# Computed volume per atom and density across crystals that contain nitrogen

This table holds calculated volume per atom and density for 6 crystals that contain nitrogen. The method was BLYP, and the program was Quantum ESPRESSO.

| crystal | structure | volume per atom (Å³) | density (g/cm³) |
|---|---|---|---|
| TaN | WC type | 11.31 | 14.31 |
| YSc2N3 | I4/mmm | 13.06 | 4.68 |
| TiWN2 | Pmm2 | 10.34 | 10.43 |
| Fe3PdN | Pm-3m | 12.09 | 7.91 |
| InAlN2 | R3m | 13.64 | 5.17 |
| Ta2CN | P-6m2 | 11.63 | 13.84 |

The volume per atom is largest for InAlN2 and smallest for TiWN2. The two values are 13.64 Å³ and 10.34 Å³. In most cases, where the volume per atom is larger, the density is lower. Not all pairs follow the trend. TaN has a larger volume per atom than TiWN2 (11.31 Å³ vs. 10.34 Å³). Its density is higher, though: 14.31 g/cm³ vs. 10.43 g/cm³. TaN takes more room per atom than TiWN2. Its mean atomic mass is higher, 97.5 u against 64.9 u. Since density is mass over volume per atom, TaN ends up denser.